Results for crystals of space group Pmm2 that contain tin: calculated mean nearest-neighbour distance and density

Calculations with r2SCAN in the unnamed plane-wave code provided the mean nearest-neighbour distance and density of 11 crystals of space group Pmm2 that contain tin, which are presented in the following table. The mean atomic mass is determined by the formula of each crystal and is therefore independent of the calculations.

| crystal | mean nearest-neighbour distance (Å) | mean atomic mass (u) | density (g/cm³) |
|---|---|---|---|
| CuAu2Pd3Sn2 | 2.80 | 126.8 | 12.661 |
| CdAg5Sn2 | 2.95 | 111.1 | 9.483 |
| Ag5PdSn2 | 2.88 | 110.4 | 10.045 |
| NiCuAg4Sn2 | 2.78 | 98.9 | 9.680 |
| TaGeSnC | 2.25 | 96.1 | 8.174 |
| Cu3Ag3Sn2 | 2.75 | 94.0 | 9.426 |
| HfSnPb2O6 | 2.13 | 80.8 | 9.573 |
| CoCu5Sn2 | 2.58 | 76.8 | 9.347 |
| SiGe2Sn | 2.49 | 73.0 | 4.859 |
| Li3Ag3Sn2 | 2.86 | 72.7 | 6.724 |
| ZrHfSn2O8 | 1.98 | 52.9 | 4.295 |

A positive relation between density and mean atomic mass is apparent. Crystals whose density is higher generally have a higher mean atomic mass, though not in every case. One departure from the trend concerns NiCuAg4Sn2 and CdAg5Sn2. With 9.680 g/cm³ against 9.483 g/cm³, NiCuAg4Sn2 has the higher density, but its mean atomic mass (98.9 u) is lower than that of CdAg5Sn2 (111.1 u).

Another departure is seen for HfSnPb2O6 relative to TaGeSnC, where a higher density of 9.573 g/cm³, against 8.174 g/cm³, is accompanied by a mean atomic mass that is lower (80.8 u as opposed to 96.1 u for TaGeSnC). The lower density of TaGeSnC despite its heavier atoms is explained by the room they occupy: the volume per atom is 19.518 Å³, compared with 14.008 Å³ for HfSnPb2O6. The highest density in the table belongs to CuAu2Pd3Sn2, with 12.661 g/cm³. At the other end of the range lies ZrHfSn2O8, with 4.295 g/cm³. Although CdAg5Sn2 and CoCu5Sn2 are close in density, at 9.483 g/cm³ and 9.347 g/cm³, their mean atomic mass differs markedly, being 111.1 u and 76.8 u respectively. Averaged over the 4 crystals that contain copper, the density is 10.278 g/cm³. The remaining crystals average 7.593 g/cm³.